**Values of maximum atomic spin moment and maximum gap near the Fermi level across carbon-doped crystals that contain nitrogen**

The table lists the maximum atomic spin moment and maximum gap near the Fermi level of 10 carbon-doped crystals that contain nitrogen, calculated with PBE in CP2K.

```
crystal     crystal structure                     defect  max. spin moment of an atom (μB)  max. gap near the Fermi level (eV)
Sn3N4                    P31c  C-doped, cell of 28 atoms                               0.9                                0.40
Ge2SiN4                P2_1/m  C-doped, cell of 28 atoms                               0.8                                0.91
Hf3Ge3N8                   R3  C-doped, cell of 28 atoms                               0.9                                0.96
SiGe5N8                    Pm  C-doped, cell of 28 atoms                               0.9                                1.17
SrMg2N2                 P-3m1  C-doped, cell of 30 atoms                               0.7                                1.22
Si2GeN4                    Cc  C-doped, cell of 28 atoms                               0.7                                1.43
Si3Ge3N8                   Pm  C-doped, cell of 28 atoms                               0.8                                1.88
Mg2SiGeN4                  Pc  C-doped, cell of 32 atoms                               0.8                                2.25
Al5GaN6                    Cm  C-doped, cell of 36 atoms                               0.5                                2.84
Li16Nb2N8O                R-3  C-doped, cell of 27 atoms                               0.6                                2.88
```

At the extremes of maximum gap near the Fermi level lie C-doped Li16Nb2N8O, with 2.88 eV, and C-doped Sn3N4, with 0.40 eV. Crystals with a larger maximum gap near the Fermi level tend to have a smaller maximum atomic spin moment. C-doped Mg2SiGeN4 departs from this trend: its maximum gap near the Fermi level of 2.25 eV exceeds the 1.22 eV of C-doped SrMg2N2, yet its maximum atomic spin moment of 0.8 μB is larger than the 0.7 μB of C-doped SrMg2N2. Likewise, C-doped SiGe5N8 combines a larger maximum gap near the Fermi level than C-doped Ge2SiN4 (1.17 eV vs. 0.91 eV) with a larger maximum atomic spin moment (0.9 μB vs. 0.8 μB).